**Crystals of space group C2 that contain bismuth: lattice parameter c and mean nearest-neighbour distance**

Using ABINIT with PBEsol, the lattice parameter c and mean nearest-neighbour distance were calculated for 6 crystals of space group C2 that contain bismuth. The table shows the results.

| crystal | c (Å) | mean nearest-neighbour distance (Å) |
|---|---|---|
| V2CuBiO7 | 4.932 | 1.79 |
| B3BiO6 | 6.577 | 1.45 |
| TaNb3Bi4 | 5.393 | 2.85 |
| LiV2BiO7 | 4.914 | 1.78 |
| V2AgBiO7 | 5.038 | 1.81 |
| NaV2BiO7 | 4.993 | 1.81 |

The lattice parameter c and the mean nearest-neighbour distance show no clear relation in this table.